## Minimum direct gap, volume per atom and formation energy: results for crystals that contain thallium

This table holds minimum direct gap, volume per atom and formation energy for 11 crystals that contain thallium. The calculations used PBEsol as implemented in GPAW 26.7.0. Unlike the other columns, the mean atomic mass follows directly from the formula.

| crystal | structure | minimum direct gap (eV) | mean atomic mass (u) | volume per atom (Å³) | formation energy (eV/atom) |
|---|---|---|---|---|---|
| TlAgI2 | P4/mmm | 1.193 | 141.51 | 30.2 | -0.338 |
| GaTlTeSe | Fmmm | 0.183 | 120.17 | 27.5 | -0.420 |
| InTlI2 | P4/mmm | 1.229 | 143.25 | 34.8 | -0.626 |
| TlBiCl4 | Cmmm | 1.516 | 92.53 | 34.1 | -0.999 |
| TlAgGe2O6 | R-3 | 0.469 | 55.35 | 14.1 | -1.100 |
| NaTlO2 | R-3m | 0.788 | 64.84 | 13.4 | -1.139 |
| NaTlCl2 | P4/mmm | 3.079 | 74.57 | 23.6 | -1.326 |
| Rb2ScTlCl6 | Fm-3m | 3.128 | 63.30 | 32.1 | -1.890 |
| NaTlF2 | R-3m | 2.763 | 66.34 | 16.2 | -2.120 |
| ScInTl2F6 | Fm-3m | 2.205 | 68.25 | 18.5 | -2.533 |
| CsHfTlF6 | P3m1 | 5.854 | 69.97 | 18.2 | -3.148 |

In most cases, the crystal with the larger minimum direct gap has the lower formation energy. TlAgI2 is an exception. Its minimum direct gap is larger than that of TlAgGe2O6 (1.193 eV against 0.469 eV), but its formation energy is higher (-0.338 eV/atom against -1.100 eV/atom). In formation energy, CsHfTlF6 sits at the bottom with -3.148 eV/atom. TlAgI2 sits at the top with -0.338 eV/atom.